Crystals that contain lead: mean nearest-neighbour distance, formation energy and shear modulus

This table lists the mean nearest-neighbour distance, formation energy and shear modulus of 8 crystals that contain lead, which I calculated with PET-OMat-S in UPET 0.3.1.

| crystal | structure | mean nearest-neighbour distance (Å) | formation energy (eV/atom) | shear modulus (GPa) |
|---|---|---|---|---|
| Si3GePb4C8 | I-4m2 | 2.025 | 0.82 | 91.8 |
| Ge5Sn2Pb3 | I-4m2 | 2.739 | 0.17 | 21.9 |
| Mg2Hg2GePb3As8 | C2 | 2.616 | -0.02 | 18.0 |
| SrMnPb2 | I4/mmm | 3.087 | -0.05 | 12.9 |
| Sc2ZnPb | P4/mmm | 2.997 | -0.33 | 19.5 |
| HgPb3S4 | Pm-3m | 2.960 | -0.38 | 24.7 |
| Si5PbN8 | R-3m | 1.869 | -0.41 | 182.9 |
| SnPb3S4 | Cmmm | 2.966 | -0.52 | 26.6 |

On the whole, a higher shear modulus goes with a smaller mean nearest-neighbour distance in this table. Compare SnPb3S4 with Mg2Hg2GePb3As8. With 26.6 GPa against 18.0 GPa, SnPb3S4 has a higher shear modulus, yet its mean nearest-neighbour distance of 2.966 Å is larger than the 2.616 Å of Mg2Hg2GePb3As8. The mean nearest-neighbour distance is largest for SrMnPb2, at 3.087 Å, and smallest for Si5PbN8, at 1.869 Å.